### Table of volume per atom, band gap and density for crystals with the zinc-blende structure

The table covers 11 crystals with the zinc-blende structure. Its columns give the volume per atom, band gap and density. Every value comes from a calculation with PBEsol in the unnamed plane-wave code.

```
crystal  volume per atom (Å³)  band gap (eV)  density (g/cm³)
SiC                      10.3            1.2              3.2
YbO                      17.0            0.2              9.3
HgO                      17.5            0.0             10.2
SrO                      21.2            2.5              4.1
HgS                      25.4            0.0              7.6
ReSb                     26.3            0.0              9.7
WTe                      27.4            0.0              9.5
CdSe                     28.1            0.5              5.7
ScBi                     36.6            1.3              5.8
InBi                     38.0            0.0              7.1
RbBr                     55.7            4.2              2.5
```

For HgO, the density is 10.2 g/cm³. No other crystal here reaches that. At the other end stands RbBr, with 2.5 g/cm³. The band gap tends to fall as the density rises. It is mostly smaller where the density is higher. Check YbO and InBi for yourself. YbO has the higher density (9.3 g/cm³, against 7.1 g/cm³ for InBi), yet its band gap (0.2 eV) is larger than that of InBi (0.0 eV).